**Elastic constant C11 and transverse speed of sound of crystals of three elements**

CP2K was used with PBE+D3 to calculate elastic constant C11 and transverse speed of sound. The calculations cover 8 crystals of three elements. The table below gives the results.

<table>
<tr><th>crystal</th><th>C11 (GPa)</th><th>transverse speed of sound (km/s)</th></tr>
<tr><td>In2BP3 (I-4m2)</td><td>135</td><td>2.95</td></tr>
<tr><td>Lu2BiAs (R-3m)</td><td>118</td><td>2.06</td></tr>
<tr><td>Al2SbAs (P-4m2)</td><td>113</td><td>2.94</td></tr>
<tr><td>Al4SbAs3 (P-43m)</td><td>99</td><td>3.16</td></tr>
<tr><td>LiAgS (half-Heusler)</td><td>83</td><td>1.90</td></tr>
<tr><td>H4NF (P6_3mc)</td><td>43</td><td>2.40</td></tr>
<tr><td>Li2CdCl4 (spinel)</td><td>37</td><td>1.79</td></tr>
<tr><td>CsRbCl2 (R-3m)</td><td>20</td><td>1.49</td></tr>
</table>

The elastic constant C11 ranges from 20 GPa for CsRbCl2 to 135 GPa for In2BP3. In this table, a higher transverse speed of sound tends to go with a higher elastic constant C11. The tendency has exceptions.

The tendency does not hold for every pair. For Al4SbAs3, the transverse speed of sound is higher than for Lu2BiAs (3.16 km/s and 2.06 km/s), but the elastic constant C11 is lower (99 GPa and 118 GPa). Averaged over the 3 crystals that contain arsenic, the elastic constant C11 is 110 GPa. Averaged over the others, it is 64 GPa.